Mean nearest-neighbour distance, ionisation energy and minimum direct gap of films with (110) faces

What this table holds is the mean nearest-neighbour distance, ionisation energy and minimum direct gap of 17 films with (110) faces. None of it is measured: every value comes from r2SCAN calculations run in the unnamed code.

```
crystal	crystal structure	film	mean nearest-neighbour distance (Å)	ionisation energy (eV)	minimum direct gap (eV)
Mg2V2O7(110)	C2/m	5.0 Å	1.760	7.82	3.168
Rb2Se(110)	antifluorite	11.5 Å	3.405	3.44	2.080
BaSe(110)	rock salt	9.3 Å	3.167	4.10	2.484
Mg2C(110)	antifluorite	15.3 Å	2.302	4.08	0.932
Mg2SbN3(110)	Cmc2_1	10.2 Å	1.982	5.62	1.494
GaAlSb2(110)	I-42d	17.4 Å	2.652	4.87	1.190
InSb(110)	zinc blende	11.6 Å	2.825	4.74	0.888
TlPbI3(110)	Cmcm	17.5 Å	3.191	6.20	2.724
LiF(110)	rock salt	9.9 Å	1.931	7.56	6.946
SnSeS(110)	–	8 Å, S at the surface	2.560	6.02	1.004
Ba2YNbO6(110)	Fm-3m	12.0 Å	2.156	5.41	2.971
LaTaO4(110)	Cmc2_1	11.4 Å	1.986	5.92	4.506
Mg5Zn5Te6S4(110)	–	11 Å, S at the surface	2.488	5.58	2.052
LuVO4(110)	I4_1/amd	5.0 Å	1.787	7.93	3.438
SiO2(110)	C222_1	4.4 Å	1.622	8.76	6.435
CdSiP2(110)	I-42d	10.0 Å	2.300	5.64	1.287
AgGaS2(110)	I-42d	18.0 Å	2.326	6.17	1.903
```

Looking across the table, a higher ionisation energy tends to come with a smaller mean nearest-neighbour distance. An exception is TlPbI3(110): its ionisation energy is higher than that of Mg2C(110) (6.20 eV against 4.08 eV), yet its mean nearest-neighbour distance is larger (3.191 Å against 2.302 Å). Another exception shows up when you put SnSeS(110) next to Ba2YNbO6(110). The ionisation energy of SnSeS(110) is higher, 6.02 eV to 5.41 eV, while its mean nearest-neighbour distance is larger, 2.560 Å to 2.156 Å. TlPbI3(110) and AgGaS2(110) have nearly the same ionisation energy, 6.20 eV and 6.17 eV, yet their mean nearest-neighbour distances are clearly apart, at 3.191 Å and 2.326 Å. If you run down the column, Rb2Se(110) has the largest mean nearest-neighbour distance at 3.405 Å, and SiO2(110) has the smallest at 1.622 Å.